## Calculated volume per atom and density across crystals that contain germanium

Calculations with r2SCAN in VASP supplied the volume per atom and density shown here for 10 crystals that contain germanium. Values of mean atomic mass follow from the formula alone.

```
crystal               mean atomic mass (u)  volume per atom (Å³)  density (g/cm³)
BeGeP2 (I-42d)                          36                17.466            3.413
Si3Ge2SnPb2C4 (P1)                      68                17.322            6.476
Ca2GeSn (Amm2)                          68                27.585            4.086
TiNi8Si6Ge (R3)                         47                11.664            6.749
TiTaSi2Ge2 (F222)                       72                15.077            7.898
Ni4Si5Ge3 (P-43m)                       49                13.888            5.910
AlCo2Ge2 (P-3m1)                        58                13.209            7.294
ScGeBiTe4 (Cccm)                       120                31.582            6.287
Fe3Ge (P6_3/mmc)                        60                12.251            8.138
Ba2GeTe2Se2 (P2_1/m)                   109                34.699            5.199
```

Values of density range from 3.413 g/cm³ for BeGeP2 up to 8.138 g/cm³ for Fe3Ge. As a rule, though not always, the entries with a larger volume per atom show a lower density. Consider Si3Ge2SnPb2C4 and Ni4Si5Ge3. Although the volume per atom of Si3Ge2SnPb2C4 is larger (17.322 Å³ against 13.888 Å³), its density is higher: 6.476 g/cm³ against 5.910 g/cm³. For Si3Ge2SnPb2C4, the larger volume per atom does not make it the less dense crystal. Its atoms average 68 u, compared with 49 u for Ni4Si5Ge3, and density is mean atomic mass divided by volume per atom. That settles which of the two is denser.